# Crystals that contain aluminium: minimum direct gaps

The table lists the minimum direct gaps of 13 crystals that contain aluminium, calculated with r2SCAN0 in VASP. Prior to these calculations, the crystal structures were relaxed with r2SCAN. Mean atomic masses were computed from the formula of each crystal and are not results of the calculations. It cannot be concluded from these calculations that all of the crystals can be made. Some have not been realized outside computation.

| crystal | structure | minimum direct gap (eV) | mean atomic mass (u) |
|---|---|---|---|
| Al2GaInSb4 | P-4m2 | 1.92 | 90.7 |
| Al2InSb3 | Cm | 2.46 | 89.0 |
| AlGaInAs3 | P3m1 | 1.92 | 72.7 |
| AlGa2As3 | I-4m2 | 2.56 | 65.2 |
| Al4SbAs2P | P-42m | 2.06 | 51.3 |
| LaLuScAlO6 | R3 | 6.60 | 48.2 |
| AlIn3O6 | R-3 | 4.46 | 46.7 |
| LuScAlInO6 | R3 | 6.56 | 45.8 |
| Sc4Al3N7 | R3m | 3.54 | 25.6 |
| Sc4Al3N7 | R-3m | 3.75 | 25.6 |
| Al2PN | R3m | 1.22 | 24.7 |
| Al6C3N2 | R-3m | 2.16 | 20.5 |
| AlN | WC type | 4.01 | 20.5 |

Among the listed crystals, the minimum direct gap is largest for LaLuScAlO6 (6.60 eV) and smallest for Al2PN (1.22 eV). No clear relation between the minimum direct gap and the mean atomic mass is apparent in this table.